Below are the outward shift of the neighbours, maximum shift of a host atom and defect formation energy of 10 magnesium vacancies. All values were calculated with PET-OMAD-S in UPET.

\begin{tabular}{lrrrrr}
\hline
crystal & crystal structure & defect & mean outward shift of neighbours (Å) & max. shift of a host atom (Å) & defect formation energy (eV) \\
\hline
Mg6SnAs & Amm2 & Mg vacancy (next to 2 As and 10 Mg), cell of 31 atoms & -0.187 & 1.285 & 0.226 \\
Mg3Sb2 & P-3m1 & Mg vacancy (7-fold site), −1.5\% biaxial strain in the (0001) plane, cell of 44 atoms & -0.145 & 0.364 & 1.532 \\
Mg5Au & R32 & Mg vacancy (next to 2 Au and 10 Mg), cell of 23 atoms & -0.046 & 0.227 & 0.692 \\
Mg2ZnS3 & Immm & Mg vacancy, cell of 29 atoms & 0.095 & 0.164 & 4.571 \\
Mg14GaMo & Amm2 & Mg vacancy (site 4 of 7), cell of 31 atoms & -0.025 & 0.126 & 0.836 \\
MgTi2O4 & spinel & Mg vacancy, cell of 27 atoms & 0.102 & 0.102 & 1.643 \\
MgIn3Pt2 & R3m & Mg vacancy, cell of 23 atoms & 0.065 & 0.091 & 2.251 \\
Mg2Sn & antifluorite & Mg vacancy, cell of 23 atoms & -0.053 & 0.053 & 1.372 \\
MgAg & P3m1 & Mg vacancy (site 1 of 6), cell of 47 atoms & -0.022 & 0.049 & 0.953 \\
MgAu & CsCl type & Mg vacancy, cell of 31 atoms & -0.038 & 0.038 & 0.802 \\
\hline
\end{tabular}

The smallest outward shift of the neighbours in the table belonged to the Mg vacancy in Mg6SnAs (-0.187 Å), the largest to the Mg vacancy in MgTi2O4 (0.102 Å). Crystals with a higher defect formation energy mostly had a larger outward shift of the neighbours as well. The Mg vacancy in Mg3Sb2 and the Mg vacancy in Mg14GaMo went against this. The Mg vacancy in Mg3Sb2 had the higher defect formation energy, 1.532 eV against 0.836 eV, but its outward shift of the neighbours, -0.145 Å, was smaller than the -0.025 Å of the Mg vacancy in Mg14GaMo. Defect energies were for neutral defects, with atoms exchanged with the pure elements.